Covered here: 12 point defects in crystals that contain hafnium, each with its maximum shift of a host atom, defect formation energy and outward shift of the neighbours as calculated by PBE in Quantum ESPRESSO 7.5.

```
crystal    crystal structure                                              defect  max. shift of a host atom (Å)  defect formation energy (eV)  mean outward shift of neighbours (Å)
HfNbO4                 P-4m2                        Nb vacancy, cell of 23 atoms                          0.425                           2.0                                   0.4
ZrHf2TiO8                 Pm          Hf vacancy (site 1 of 2), cell of 23 atoms                          0.363                          15.9                                   0.2
Hf2InC              P6_3/mmc                        Hf vacancy, cell of 31 atoms                          0.112                           5.0                                   0.1
ZrHfC2                  R-3m                        Zr vacancy, cell of 27 atoms                          0.111                           9.0                                   0.1
ZrHfO4                 P-4m2                        Hf vacancy, cell of 23 atoms                          0.205                          16.1                                   0.1
HfTiO4               P-42_1m                 Hf-on-Ti antisite, cell of 24 atoms                          0.120                          -1.4                                   0.1
Na3HfF8                 Cmcm  F vacancy (next to 2 F and 4 Na), cell of 23 atoms                          0.580                          -0.4                                   0.1
HfTiC2                  R-3m                 Hf-on-Ti antisite, cell of 28 atoms                          0.045                          -0.1                                   0.0
HfTa3C4                Pm-3m                 Hf-on-Ta antisite, cell of 32 atoms                          0.027                          -0.8                                   0.0
ZrHf3O8                I-42m   Zr-on-Hf antisite (site 1 of 2), cell of 24 atoms                          0.020                           0.3                                   0.0
Zr3HfO8                P-4m2   Hf-on-Zr antisite (site 1 of 2), cell of 48 atoms                          0.016                          -0.3                                   0.0
HfRh3             Cu3Au type                        Rh vacancy, cell of 31 atoms                          0.045                           2.5                                   0.0
```

Among all entries, the F vacancy in Na3HfF8 shows the largest maximum shift of a host atom (0.580 Å) and the Hf-on-Zr antisite in Zr3HfO8 the smallest (0.016 Å). Outward shift of the neighbours and maximum shift of a host atom tend to rise together here: where the outward shift of the neighbours is larger, the maximum shift of a host atom is usually larger too. Consider the Hf vacancy in ZrHf2TiO8 and the F vacancy in Na3HfF8. Although the outward shift of the neighbours of the Hf vacancy in ZrHf2TiO8 is larger (0.2 Å against 0.1 Å), its maximum shift of a host atom is smaller: 0.363 Å against 0.580 Å.